In this example we consider 8 films with (11-20) faces. For each of them the electron affinity and minimum direct gap were calculated at the PBE+D3 level using CP2K, and the results are collected in the following table. The geometry of each crystal was fixed in advance by a relaxation with PBE.

| crystal | crystal structure | film | electron affinity (eV) | minimum direct gap (eV) |
|---|---|---|---|---|
| InN(11-20) | wurtzite | 9.0 Å | 4.97 | 0.418 |
| CdSnSbP(11-20) | R3m | 8.7 Å | 4.42 | 0.662 |
| LiGaAsI(11-20) | R3m | 6.2 Å | 4.12 | 0.904 |
| GaInSb2(11-20) | R3m | 9.1 Å | 3.96 | 0.785 |
| MgCdSe2(11-20) | P3m1 | 8.6 Å | 3.95 | 2.099 |
| Ga4SbAsP2(11-20) | R3m | 8.1 Å | 3.84 | 1.274 |
| LaLuO3(11-20) | P3m1 | 3.8 Å | 1.54 | 3.000 |
| RbLaO2(11-20) | R-3m | 7.5 Å | 1.09 | 2.063 |

The table suggests an inverse connection between electron affinity and minimum direct gap. Crystals with a larger electron affinity usually show a smaller minimum direct gap. The tendency does not hold for every pair. Compare LiGaAsI(11-20) and GaInSb2(11-20): LiGaAsI(11-20) has the larger electron affinity (4.12 eV against 3.96 eV), while its minimum direct gap is larger (0.904 eV against 0.785 eV).